Values of distance to the site's neighbours, gap between filled and empty levels and change in volume per atom are given for 6 rhenium-doped crystals. They were obtained from r2SCAN+D3(BJ) calculations run in the unnamed plane-wave code.

```
crystal    crystal structure                      defect  mean distance to neighbours (Å)  gap between filled and empty levels (eV)  change in volume (%)
WMo3Se3S5                 Pm  Re-doped, cell of 24 atoms                           2.4083                                      0.00                −0.075
RuSi                   P2_13  Re-doped, cell of 32 atoms                           2.6894                                      0.00                 0.339
SnS2                   Fd-3m  Re-doped, cell of 24 atoms                           2.4254                                      0.52                −1.072
ZrO2                P4_2/nmc  Re-doped, cell of 48 atoms                           1.9871                                      0.54                −0.989
SiO2                P4_2/mnm  Re-doped, cell of 48 atoms                           1.9423                                      0.59                 2.658
GaP              zinc blende  Re-doped, cell of 32 atoms                           2.2863                                      0.95                −0.242
```

A larger gap between filled and empty levels mostly goes with a smaller distance to the site's neighbours in these crystals. A deviation: Re-doped SnS2 has gap between filled and empty levels 0.52 eV and distance to the site's neighbours 2.4254 Å, while Re-doped WMo3Se3S5 has gap between filled and empty levels 0.00 eV and distance to the site's neighbours 2.4083 Å. Although the gap between filled and empty levels of Re-doped SnS2 is larger, its distance to the site's neighbours is larger.